**Young's modulus and maximum zone-centre phonon frequency without LO shift, crystals that contain molybdenum**

For 9 crystals that contain molybdenum, Young's modulus and maximum zone-centre phonon frequency without LO shift as calculated with PBEsol using VASP 6.6.1.

| crystal | structure | Young's modulus (GPa) | max. phonon at Γ, no LO shift (cm⁻¹) |
|---|---|---|---|
| NbCo4Mo | F-43m | 316.6 | 391 |
| IrMo7 | Pm-3 | 332.9 | 288 |
| Cu2Mo | P6/mmm | 236.7 | 258 |
| Co2Mo | cubic Laves | 355.9 | 416 |
| TaMo | Cmmm | 231.6 | 226 |
| TaMo3 | Cmmm | 300.1 | 259 |
| MoN2 | P6_3/mmc | 545.8 | 1138 |
| Ta2WMoC4 | Pmm2 | 496.3 | 648 |
| AlRu2Mo | P4/mmm | 277.4 | 331 |

Of all entries, MoN2 has the highest maximum zone-centre phonon frequency without LO shift and TaMo the lowest maximum zone-centre phonon frequency without LO shift, with 1138 cm⁻¹ and 226 cm⁻¹. On the whole, the higher the maximum zone-centre phonon frequency without LO shift, the higher the Young's modulus. Against the trend, NbCo4Mo has a higher maximum zone-centre phonon frequency without LO shift than IrMo7, 391 cm⁻¹ against 288 cm⁻¹, while its Young's modulus of 316.6 GPa is lower than the 332.9 GPa of IrMo7.